# Computed maximum atomic spin moment and maximum gap near the Fermi level of point defects in crystals that contain niobium

The table lists maximum atomic spin moment and maximum gap near the Fermi level for 10 point defects in crystals that contain niobium. I calculated all values with LAK in VASP 6.6.1. All structures had been relaxed with r2SCAN first.

```
crystal,crystal structure,defect,max. spin moment of an atom (μB),max. gap near the Fermi level (eV)
YNbO4,C2/c,"Y vacancy, cell of 23 atoms",0.5,2.721
Ba3Nb2O8,R-3m,"Sn-doped, cell of 26 atoms",0.3,4.348
TaNb3Al4O16,Immm,"Al vacancy (site 1 of 2), cell of 23 atoms",0.4,1.909
TiNbSbO6,P-1,8.33% N,0.6,1.294
Li4Nb3Mn3Te2O16,Cm,"Mn-on-Li antisite (site 4 of 4), cell of 28 atoms",4.5,0.843
K3NbO8,I-42m,16.7% Ca,0.4,2.815
Ba3MgNb2O9,P-3m1,"Ba vacancy (site 1 of 2), cell of 29 atoms",0.4,2.894
Y2TaNbO8,C2,"Nb-on-Y antisite (site 2 of 2), cell of 24 atoms",1.6,2.702
Ta3NbO10,Cm,5% N,0.6,1.769
Li2TaNbO6,R3,"Hf-doped, cell of 40 atoms",0.2,4.041
```

Sn-doped Ba3Nb2O8 has the largest maximum gap near the Fermi level in the table, 4.348 eV. The Mn-on-Li antisite in Li4Nb3Mn3Te2O16 has the smallest, 0.843 eV. The maximum atomic spin moment and the maximum gap near the Fermi level tend to move in opposite directions here. The Y vacancy in YNbO4 and the Al vacancy in TaNb3Al4O16 go against this. The Y vacancy in YNbO4 has the larger maximum atomic spin moment (0.5 μB against 0.4 μB), yet its maximum gap near the Fermi level is larger: 2.721 eV against 1.909 eV.